The table lists mean nearest-neighbour distance and formation energy for 15 crystals that contain cadmium. All values are calculated with PBEsol in GPAW 26.7.0.

| crystal | structure | mean nearest-neighbour distance (Å) | formation energy (eV/atom) |
|---|---|---|---|
| ZrTiCd2O6 | R3 | 2.027 | -2.361 |
| CaCdC2O6 | R-3 | 1.497 | -1.875 |
| Cd4Hg2SeS5 | P3m1 | 2.536 | -0.484 |
| MgCdSn2O6 | R3 | 2.066 | -1.817 |
| CdAu | WC type | 2.884 | -0.139 |
| ZnCd4Se4S | Cm | 2.521 | -0.591 |
| V2ZnCdO7 | C2 | 1.782 | -1.952 |
| BaSr2CdSiGe4 | Cm | 2.781 | -0.439 |
| VCdAsO6 | P-1 | 1.804 | -1.609 |
| Cd3Te2Se | I-4m2 | 2.725 | -0.431 |
| GaCdPd10As2 | Pmmm | 2.555 | -0.446 |
| In2CdGeP4 | I-42m | 2.418 | -0.158 |
| CdAg2Sn | Heusler | 2.943 | 0.038 |
| CdSnBiP | R3m | 2.612 | 0.019 |
| Cd2PbTe3 | Imm2 | 2.847 | -0.260 |

Mean nearest-neighbour distance is largest for CdAg2Sn (2.943 Å) and smallest for CaCdC2O6 (1.497 Å). Where mean nearest-neighbour distance is larger, formation energy is mostly higher as well. For BaSr2CdSiGe4 the mean nearest-neighbour distance is larger than for In2CdGeP4 (2.781 Å, 2.418 Å), but the formation energy is lower (-0.439 eV/atom, -0.158 eV/atom). A further exception: although the mean nearest-neighbour distance of Cd2PbTe3 (2.847 Å) is larger than that of CdSnBiP (2.612 Å), the formation energy of Cd2PbTe3 (-0.260 eV/atom) is lower than that of CdSnBiP (0.019 eV/atom).